## Outward shift of the neighbours and maximum shift of a host atom across tungsten vacancies in crystals that contain sulfur

This entry records outward shift of the neighbours and maximum shift of a host atom for 10 tungsten vacancies in crystals that contain sulfur. None of the values are measured: each comes from a MACE-MPA-0+D3(BJ) calculation in MACE 0.3.16.

| crystal | crystal structure | defect | mean outward shift of neighbours (Å) | max. shift of a host atom (Å) |
|---|---|---|---|---|
| WTeS | P-6m2 | W vacancy (next to 6 Te), −1.2% biaxial strain in the (0001) plane, cell of 23 atoms | -0.10 | 0.22 |
| WMoTe2S2 | P-6m2 | W vacancy, −0.75% biaxial strain in the (0001) plane, cell of 23 atoms | -0.02 | 0.12 |
| W2TeSeS2 | P3m1 | W vacancy (next to 3 S and 3 Te), cell of 23 atoms | -0.09 | 0.17 |
| WS2 | P6_3/mmc | W vacancy, +2.4% biaxial strain in the (0001) plane, cell of 23 atoms | -0.04 | 0.10 |
| W4SeS7 | P3m1 | W vacancy (site 1 of 4), cell of 47 atoms | -0.08 | 0.12 |
| W4Se3S5 | Cm | W vacancy (site 1 of 4), cell of 23 atoms | -0.09 | 0.16 |
| WMoS4 | R3m | W vacancy, cell of 23 atoms | -0.08 | 0.09 |
| W2SeS3 | P-6m2 | W vacancy (site 2 of 3), cell of 35 atoms | -0.11 | 0.15 |
| W3MoS8 | Imm2 | W vacancy (site 2 of 2), cell of 23 atoms | -0.08 | 0.11 |
| WSeS | P-6m2 | W vacancy (next to 3 S and 3 Se), cell of 35 atoms | -0.10 | 0.14 |

By and large, the maximum shift of a host atom falls as the outward shift of the neighbours rises. Crystals whose outward shift of the neighbours is larger tend to have a maximum shift of a host atom that is smaller. The W vacancy in WMoTe2S2 goes against this: its outward shift of the neighbours is larger than that of the W vacancy in WMoS4 (-0.02 Å against -0.08 Å), yet its maximum shift of a host atom is larger (0.12 Å against 0.09 Å). The maximum shift of a host atom is largest for the W vacancy in WTeS (0.22 Å) and smallest for the W vacancy in WMoS4 (0.09 Å). Averaged over the 3 crystals that contain tellurium, the maximum shift of a host atom is 0.17 Å. For the remainder the average is 0.12 Å.